Calculated work function and density of states near the Fermi level for films with (100) faces

Using VASP with r2SCAN+rVV10, the work function and density of states near the Fermi level were calculated for 7 films with (100) faces. The table below shows what came out. These calculations did not relax the structures themselves. The structures had already been relaxed with r2SCAN.

```
crystal,crystal structure,film,work function (eV),DOS within 0.2 eV of the Fermi level (states/eV per atom)
Nb2Mo3(100),C2/m,13.0 Å,4.1,0.71
LaOs2Si2(100),I4/mmm,8.4 Å,4.3,0.82
NiSi2P3(100),Imm2,5.2 Å,5.2,0.38
NiCu5(100),C2/m,8.2 Å,4.9,0.43
YNi2B2C(100),I4/mmm,5.3 Å,4.1,0.50
GaNiIrBi(100),Pmn2_1,7.8 Å,4.4,0.51
TiMoSi2(100),Pmn2_1,7.9 Å,4.4,0.66
```

If we pick out the 4 crystals that contain nickel, their mean work function comes to 4.7 eV. The others have a mean work function of 4.3 eV. In this table, a larger work function mostly comes with a lower density of states near the Fermi level. We should read this as a tendency, since not every pair of crystals follows it. One exception is given by TiMoSi2(100) and YNi2B2C(100), with values of work function of 4.4 eV and 4.1 eV and values of density of states near the Fermi level of 0.66 states/eV per atom and 0.50 states/eV per atom. Here the crystal with the larger work function, TiMoSi2(100), has the higher density of states near the Fermi level.